Results for point defects in crystals that contain silicon: maximum shift of a host atom and maximum gap near the Fermi level

What follows is a table of 17 point defects in crystals that contain silicon together with their maximum shift of a host atom and maximum gap near the Fermi level, each value calculated with r2SCAN in the unnamed code.

```
crystal     crystal structure                                             defect  max. shift of a host atom (Å)  max. gap near the Fermi level (eV)
SiO2                   P6_322          O vacancy (site 2 of 2), cell of 35 atoms                          0.355                               5.924
TiSiN2O                    Cc                Si-on-Ti antisite, cell of 40 atoms                          0.217                               2.790
TiSi2O6                  C222         O vacancy (next to 2 Si), cell of 35 atoms                          0.358                               3.981
LuScSi2O7                  C2          O vacancy (site 1 of 4), cell of 32 atoms                          0.464                               3.127
HfSi7C8                    Pm   Si-on-C antisite (site 2 of 8), cell of 32 atoms                          0.329                               0.866
ScInSi2O7                  C2          O vacancy (site 3 of 4), cell of 32 atoms                          0.330                               3.571
ZnSiO3                    R-3                Si-on-Zn antisite, cell of 40 atoms                          0.247                               3.101
Si3Ge3N8                   Cc  Si-on-Ge antisite (site 1 of 3), cell of 28 atoms                          0.092                               3.974
Si3GeO8                    P1  Ge-on-Si antisite (site 2 of 3), cell of 24 atoms                          0.484                               5.427
Si2GeO6                    C2                Ge-on-Si antisite, cell of 36 atoms                          0.173                               5.335
Si3N4                  P6_3/m                       Si vacancy, cell of 41 atoms                          0.210                               3.826
Si3Ge2SnN8                 Pm                  Sn interstitial, cell of 43 atoms                          2.346                               2.024
HfSiO4                 Pmn2_1                   O interstitial, cell of 49 atoms                          0.802                               3.421
ZrSiC2                   P3m1         Si vacancy (site 2 of 2), cell of 31 atoms                          0.562                               1.093
Si7Ge8Sn                F-43m  Ge-on-Si antisite (site 1 of 2), cell of 32 atoms                          0.040                               0.585
ZrHfSi2O8                C2/m          O vacancy (site 4 of 4), cell of 35 atoms                          0.257                               2.000
SiGe2Sn3N8                 Pm  Sn-on-Ge antisite (site 2 of 2), cell of 28 atoms                          0.231                               1.379
```

Of the crystals in the table, the Sn interstitial in Si3Ge2SnN8 has the largest maximum shift of a host atom, at 2.346 Å, and the Ge-on-Si antisite in Si7Ge8Sn the smallest maximum shift of a host atom, at 0.040 Å. The maximum gap near the Fermi level gives little indication of the maximum shift of a host atom here, since the two do not follow each other in any clear way.

With maximum gap near the Fermi level values of 2.024 eV and 2.000 eV, the Sn interstitial in Si3Ge2SnN8 and the O vacancy in ZrHfSi2O8 are close in this respect, but their maximum shift of a host atom values of 2.346 Å and 0.257 Å set them clearly apart. A mean maximum shift of a host atom of 0.872 Å is found for the 3 crystals that contain tin, and one of 0.349 Å for the remaining crystals.